Below you will find 6 crystals of two elements, each with its density of states near the Fermi level, mean nearest-neighbour distance and density. These numbers were calculated, not measured: the method is WC, and the program is GPAW.

| crystal | structure | DOS within 0.2 eV of the Fermi level (states/eV per atom) | mean nearest-neighbour distance (Å) | density (g/cm³) |
|---|---|---|---|---|
| TaC | zinc blende | 0.4 | 2.0776 | 11.604 |
| Zr3Sn | Pm-3n | 1.4 | 2.8666 | 7.545 |
| InAs | rock salt | 0.6 | 2.8254 | 6.984 |
| In2O | Pn-3m | 0.5 | 2.1725 | 6.460 |
| Zr3Al | Pm-3n | 1.1 | 2.8197 | 6.075 |
| SiSn | P-6m2 | 0.3 | 2.5428 | 4.609 |

- There is a tendency here: a higher density of states near the Fermi level usually goes along with a larger mean nearest-neighbour distance.
- The trend is not followed by TaC and SiSn. The density of states near the Fermi level of TaC is higher (0.4 states/eV per atom, against 0.3 states/eV per atom for SiSn), while the mean nearest-neighbour distance of TaC, at 2.0776 Å, is smaller than the 2.5428 Å of SiSn.
- The density of states near the Fermi level runs from 0.3 states/eV per atom for SiSn up to 1.4 states/eV per atom for Zr3Sn.